What follows are the calculated formation energy and density of 9 crystals of space group P2_1. The method was r2SCAN, and the program was VASP.

```
crystal,formation energy (eV/atom),density (g/cm³)
WMoGe2,0.0361,11.477
Pt2BiN3,0.6015,11.463
Pt2AsN3,0.3195,11.015
Pt2SbN3,0.4350,10.333
Pd2Sb2PI,-0.2224,7.559
Ge4SnPb,0.1184,6.199
LiAgGeS3,-0.6818,3.697
NaAgGeS3,-0.6411,3.507
KAgGeS3,-0.6929,3.449
```

In most cases, the crystals with the higher formation energy also show the higher density. Pt2SbN3 and WMoGe2 break the pattern. The formation energy of Pt2SbN3, 0.4350 eV/atom, is higher than the 0.0361 eV/atom of WMoGe2. Even so, its density is lower: 10.333 g/cm³ against 11.477 g/cm³.

The formation energy is highest for Pt2BiN3 (0.6015 eV/atom) and lowest for KAgGeS3 (-0.6929 eV/atom). The 3 crystals that contain sulfur have a mean formation energy of -0.6719 eV/atom. The others average 0.2147 eV/atom.